**A table of electron mean free path at 300 K and basal-plane product of resistivity and mean free path for crystals of space group I4_1/amd**

Using the unnamed code with r2SCAN, the electron mean free path at 300 K and basal-plane product of resistivity and mean free path were calculated for 11 crystals of space group I4_1/amd, and the table below gives the values.

```
crystal	electron mean free path at 300 K (nm)	basal-plane product of resistivity and mean free path (×10⁻¹⁶ Ω m²)
MoB2	2.13	5.46
Sc2N	2.45	19.79
LaGa2	2.76	16.60
Sc2O	5.15	29.39
NbAl	6.03	18.00
TaB2	6.98	5.84
NbB2	7.06	6.13
LaSi2	7.64	14.14
Sn	8.66	8.23
TiAl	9.16	26.08
Si	9.95	6.54
```

At one end of the range lies Si, with an electron mean free path at 300 K of 9.95 nm. At the other lies MoB2, with 2.13 nm. Here, basal-plane product of resistivity and mean free path and electron mean free path at 300 K vary without any clear connection between them.